**A data brief on crystals of space group Pmmm: density of states near the Fermi level and formation energy**

For 19 crystals of space group Pmmm, the density of states near the Fermi level and formation energy were calculated with PBEsol, using VASP, and are listed in the table. The mean atomic mass in the table follows from the chemical formula alone.

```
crystal,mean atomic mass (u),DOS within 0.2 eV of the Fermi level (states/eV per atom),formation energy (eV/atom)
Mg3SnTe2Se2,76,0.069,-0.798
CdPbH3F3,47,0.176,-0.733
MgHfB4,41,0.228,-0.572
LiLaSnP2,65,0.291,-0.795
CsKCa2P2,52,0.313,-0.561
Al7Pt,48,0.334,-0.241
Ag3AuPd3Sb,120,0.335,-0.200
Hf2TaNbGe4,115,0.469,-0.354
Ti2Pb2P3F3,66,0.478,-1.359
Ta3VSi4,88,0.478,-0.308
Nb4AlGa3,76,0.540,-0.275
Pb3Sb,186,0.567,0.017
NbPtSi2,86,0.568,-0.561
TaNbMo2Si4,72,0.591,-0.223
Ti2TaAl3,60,0.647,-0.357
NiCuPdSb,88,0.687,-0.164
Mn2Ni3Pt3,109,0.985,-0.238
MnFe3Pd2Pt2,103,1.135,-0.056
FeNi5,58,1.152,-0.035
```

Among these crystals, FeNi5 has the highest density of states near the Fermi level (1.152 states/eV per atom) and Mg3SnTe2Se2 the lowest (0.069 states/eV per atom). As a rule, the density of states near the Fermi level is higher where the formation energy is higher, though the trend is not strict. The trend does not hold for Ag3AuPd3Sb and Ti2TaAl3. Although Ag3AuPd3Sb has a higher formation energy (-0.200 eV/atom versus -0.357 eV/atom), its density of states near the Fermi level is lower, at 0.335 states/eV per atom compared with 0.647 states/eV per atom. The crystals Al7Pt and Mn2Ni3Pt3 have nearly the same formation energy (-0.241 eV/atom and -0.238 eV/atom), but clearly different values of the density of states near the Fermi level: 0.334 states/eV per atom and 0.985 states/eV per atom. The mean density of states near the Fermi level is 0.941 states/eV per atom among the 3 crystals that contain nickel and 0.451 states/eV per atom among those that do not.